The density and mean nearest-neighbour distance shown here for 10 crystals that contain selenium were not measured but calculated, with PBE+D3(BJ) as implemented in the unnamed code. The column for the mean atomic mass was determined by the formula of each compound, not by the calculations.

```json
[
  {"crystal": "Bi2Se", "structure": "P-3m1", "density (g/cm³)": 9.10, "mean atomic mass (u)": 165.64, "mean nearest-neighbour distance (Å)": 3.017},
  {"crystal": "Pt3Te4Se2", "structure": "C2/m", "density (g/cm³)": 10.06, "mean atomic mass (u)": 139.29, "mean nearest-neighbour distance (Å)": 2.620},
  {"crystal": "TaSe2", "structure": "R3m", "density (g/cm³)": 8.96, "mean atomic mass (u)": 112.96, "mean nearest-neighbour distance (Å)": 2.592},
  {"crystal": "Al2TeSe2", "structure": "R-3m", "density (g/cm³)": 4.96, "mean atomic mass (u)": 67.90, "mean nearest-neighbour distance (Å)": 2.562},
  {"crystal": "MoSe2", "structure": "R3m", "density (g/cm³)": 7.14, "mean atomic mass (u)": 84.63, "mean nearest-neighbour distance (Å)": 2.526},
  {"crystal": "As2SeSBr2", "structure": "P2_1/m", "density (g/cm³)": 4.76, "mean atomic mass (u)": 70.11, "mean nearest-neighbour distance (Å)": 2.518},
  {"crystal": "Ga4GeSe8", "structure": "C2/m", "density (g/cm³)": 4.98, "mean atomic mass (u)": 75.64, "mean nearest-neighbour distance (Å)": 2.438},
  {"crystal": "Al8Se5S3", "structure": "P3m1", "density (g/cm³)": 3.15, "mean atomic mass (u)": 44.18, "mean nearest-neighbour distance (Å)": 2.400},
  {"crystal": "WMo3Se12", "structure": "P4", "density (g/cm³)": 5.39, "mean atomic mass (u)": 88.71, "mean nearest-neighbour distance (Å)": 2.351},
  {"crystal": "SiSe2", "structure": "Ibam", "density (g/cm³)": 3.81, "mean atomic mass (u)": 62.01, "mean nearest-neighbour distance (Å)": 2.295}
]
```

The mean nearest-neighbour distance ranged from 2.295 Å for SiSe2 to 3.017 Å for Bi2Se. In most cases, a higher density was accompanied by a larger mean nearest-neighbour distance. This did not hold for WMo3Se12 and As2SeSBr2. The density of WMo3Se12, 5.39 g/cm³, exceeded that of As2SeSBr2, 4.76 g/cm³, but the mean nearest-neighbour distance of WMo3Se12 was smaller, at 2.351 Å against 2.518 Å.